Results for silicon-doped crystals: density of states near the Fermi level and change in volume per atom

This table gives calculated values of the density of states near the Fermi level and change in volume per atom for 9 silicon-doped crystals. The calculations used LDA and were carried out in CP2K.

```
crystal,crystal structure,defect,DOS within 0.4 eV of the Fermi level (states/eV per atom),change in volume (%)
SbTe2,CdI2 type,"Si-doped, cell of 27 atoms",0.6,-1.94
As4P,Cm,"Si-doped, cell of 30 atoms",0.2,-1.12
YAl2,cubic Laves,"Si-doped, cell of 24 atoms",0.5,-0.99
Ge,diamond,"Si-doped, cell of 32 atoms",0.0,-0.38
GaIn2Te3,P-3m1,"Si-doped, cell of 24 atoms",0.4,-0.28
AlCuSe2,Amm2,"Si-doped, cell of 36 atoms",0.2,-0.08
Ga2InBi2Sb,P3m1,"Si-doped, cell of 24 atoms",0.1,0.58
AlBSb2,R3m,"Si-doped, cell of 28 atoms",0.2,3.07
Sc2C,CdI2 type,"Si-doped, cell of 27 atoms",0.9,3.73
```

The values given here reveal no systematic dependence of the change in volume per atom on the density of states near the Fermi level. The values of the density of states near the Fermi level span the interval between 0.0 states/eV per atom, found for Si-doped Ge, and 0.9 states/eV per atom, found for Si-doped Sc2C.